The table below lists the bulk modulus and volume per atom of 9 crystals that contain caesium, all calculated with MACE-MPA-0 in MACE 0.3.16.

| crystal | structure | bulk modulus (GPa) | volume per atom (Å³) |
|---|---|---|---|
| CsLuTi2O6 | P4/mmm | 179 | 12.295 |
| CsBiO2 | R-3m | 60 | 20.648 |
| CsCrS2 | R-3m | 50 | 22.911 |
| CsKTl2O2 | P-1 | 18 | 27.153 |
| CsYSO | Pmm2 | 39 | 30.806 |
| CsScPBr | R3m | 32 | 30.865 |
| Cs2SiAsP | Ima2 | 23 | 34.352 |
| Cs2Sr2Br3Cl3 | P-4m2 | 19 | 40.455 |
| CsRb3 | Fm-3m | 6 | 91.302 |

As a rough rule, crystals with a larger volume per atom here tend to have a lower bulk modulus, though not in every case. CsScPBr and CsKTl2O2 go against the trend. The volume per atom is larger for CsScPBr (30.865 Å³ versus 27.153 Å³), but the bulk modulus of CsScPBr (32 GPa) is higher than that of CsKTl2O2 (18 GPa). In this set, CsRb3 has the largest volume per atom, 91.302 Å³, and CsLuTi2O6 the smallest, 12.295 Å³.